### Calculated densities of states at the Fermi level of crystals of three elements

For 8 crystals of three elements, the densities of states at the Fermi level were calculated in CP2K at the PBEsol level and are listed in the table. Only the mean atomic mass is not a calculated value. It is derived from the formula.

| crystal | mean atomic mass (u) | DOS at the Fermi level (states/eV per atom) |
|---|---|---|
| FeIr3Sn4 (R3) | 138.4 | 0.63 |
| V4CoRu (P4/mmm) | 60.6 | 1.57 |
| Ga2CoRu (P4/mmm) | 74.9 | 0.53 |
| LiTiO2 (R-3m) | 21.7 | 0.37 |
| HfTiGe2 (P2_1/m) | 92.9 | 0.20 |
| LiNiO2 (R-3m) | 24.4 | 0.54 |
| TaNbC2 (P-6m2) | 74.5 | 0.79 |
| PtIr3Sn4 (R3) | 155.8 | 0.46 |

The density of states at the Fermi level and the mean atomic mass show no clear relation in this table. The density of states at the Fermi level is highest for V4CoRu and lowest for HfTiGe2, with values of 1.57 states/eV per atom and 0.20 states/eV per atom.